Calculations with rigid-ion Morse in LAMMPS 22 Jul 2025 give the Debye temperature, elastic constant C11 and density of the 7 crystals of space group R3 listed in the table below.

| crystal | elastic Debye temperature (K) | C11 (GPa) | density (g/cm³) |
|---|---|---|---|
| ZrMn2GeO6 | 623.2 | 331.33 | 5.494 |
| ZrTiCoNiO6 | 537.2 | 306.49 | 5.252 |
| Zr2FeCuO6 | 524.0 | 291.24 | 5.815 |
| CrFe3O6 | 712.2 | 386.90 | 5.465 |
| ZrTiMn2O6 | 541.1 | 280.01 | 4.880 |
| Mg4SiGeSn2O12 | 677.7 | 353.48 | 5.100 |
| CaZnSn2O6 | 464.1 | 268.60 | 5.942 |

- The highest elastic constant C11 in the table belongs to CrFe3O6 (386.90 GPa), the lowest to CaZnSn2O6 (268.60 GPa).
- The Debye temperature tends to follow the elastic constant C11. Crystals whose elastic constant C11 is higher mostly show a higher Debye temperature, though not in every case.
- Compare ZrTiCoNiO6 with ZrTiMn2O6. The elastic constant C11 is 306.49 GPa for ZrTiCoNiO6 and 280.01 GPa for ZrTiMn2O6, so that of ZrTiCoNiO6 is higher. Even so, the Debye temperature of ZrTiCoNiO6, 537.2 K, is lower than that of ZrTiMn2O6, 541.1 K.